Table: band gap and lattice parameter a of crystals of space group R-3m that contain tellurium

Entries: 6 crystals of space group R-3m that contain tellurium. Columns: band gap and lattice parameter a, as calculated with WC in GPAW. Unlike the other columns, the mean atomic mass needs no calculation: the formula fixes it.

```
crystal,band gap (eV),a (Å),mean atomic mass (u)
Ga2TeS,0.00,3.90,75
BaBeTe2,0.51,4.27,100
MgTe2,0.00,4.50,93
RbBiTe2,1.01,4.53,137
BaHgTe2,0.23,4.67,148
BaSnTe2,1.19,4.67,128
```

As a rule, though not without exceptions, a crystal with a higher mean atomic mass also has a larger lattice parameter a. The comparison between BaBeTe2 and MgTe2 breaks the pattern. The mean atomic mass is 100 u for BaBeTe2 and 93 u for MgTe2, but the lattice parameter a of BaBeTe2, 4.27 Å, is smaller than the 4.50 Å found for MgTe2.